We calculated the net spin moment per atom and degree of spin polarisation near the Fermi level of 7 crystals that contain silicon with optB86b-vdW, using VASP, and collected the results in the table below. The geometries come from an earlier relaxation with PBEsol. We list the mean atomic mass for reference. It is taken from the formula rather than computed.

| crystal | structure | net moment per atom (μB) | degree of spin polarisation (%) | mean atomic mass (u) |
|---|---|---|---|---|
| Fe3Si | P6_3/mmc | 1.2 | 0.3 | 48.91 |
| ZrVCo4Si4 | C2/m | 0.0 | 5.8 | 49.02 |
| Ru4SiGe | P-6m2 | 0.2 | 18.4 | 84.17 |
| MnCoSi | P6_3/mmc | 0.8 | 21.6 | 47.32 |
| CoMoSi | half-Heusler | 0.2 | 35.0 | 60.99 |
| LaCoSi | P4/nmm | 0.1 | 35.5 | 75.31 |
| VNiSi | half-Heusler | 0.3 | 77.9 | 45.91 |

The degree of spin polarisation near the Fermi level is highest for VNiSi (77.9 %) and lowest for Fe3Si (0.3 %). For this set of crystals, knowing the degree of spin polarisation near the Fermi level tells us little about the net spin moment per atom.